Crystals that contain carbon: Young's modulus and minimum optical phonon frequency

Calculations with the unnamed plane-wave code at the rVV10 level furnish the Young's modulus and minimum optical phonon frequency of the 10 crystals that contain carbon collected in the following table.

```
crystal,structure,Young's modulus (GPa),min. optical phonon at Γ (cm⁻¹)
H16Se2C11,P-1,12,34
Se2C,Pa-3,10,26
PH13C16O2,P-1,15,43
Te2H3C4NO,P-1,19,37
Co2CCl2,P-3m1,51,-110
PH2C8OF3,P-1,17,34
LiC2N3,Cmcm,44,41
PbH9C3I,P2_1/m,12,-68
H4C5,P2_1/c,14,59
H3Se2C4NO,P-1,15,32
```

As far as these crystals are concerned, the Young's modulus and the minimum optical phonon frequency seem to vary independently. The extremes of minimum optical phonon frequency are found in H4C5 (59 cm⁻¹) and Co2CCl2 (−110 cm⁻¹).

In the table of phonon frequencies, a negative value denotes an imaginary frequency, which indicates that the structure is not stable in this form.